For 9 point defects in crystals that contain vanadium, the density of states near the Fermi level, defect formation energy and outward shift of the neighbours were calculated with PBEsol using the unnamed code, and the results are given below.

| crystal | crystal structure | defect | DOS within 0.4 eV of the Fermi level (states/eV per atom) | defect formation energy (eV) | mean outward shift of neighbours (Å) |
|---|---|---|---|---|---|
| VMoB4 | Pmmm | V-on-Mo antisite, cell of 24 atoms | 0.443 | -1.40 | -0.03 |
| TaNbVC3 | C2/m | Nb-on-Ta antisite, cell of 24 atoms | 0.399 | 0.10 | 0.01 |
| ZrVSe4 | Pc | Se vacancy (site 1 of 4), cell of 23 atoms | 0.376 | 1.66 | 0.15 |
| Ta3V | P2/m | Ta vacancy (14-fold site), −0.8% biaxial strain in the (001) plane, cell of 31 atoms | 1.329 | 2.63 | -0.05 |
| V15Ru | Pm-3m | V vacancy (site 3 of 4), cell of 31 atoms | 1.366 | 2.79 | -0.12 |
| VIr3 | Cu3Au type | Ir-on-V antisite, cell of 32 atoms | 0.735 | 3.03 | 0.02 |
| Nb2VWO8 | Cmm2 | O vacancy (site 4 of 4), cell of 23 atoms | 0.435 | 5.89 | 0.04 |
| Ta2V3Mn | R-3m | Ta vacancy, cell of 23 atoms | 0.908 | 5.99 | -0.01 |
| TiVC2 | P4/mmm | Ti vacancy, cell of 31 atoms | 0.384 | 7.15 | 0.01 |

Comparing defect formation energy with outward shift of the neighbours for these crystals gave no clear tendency in either direction.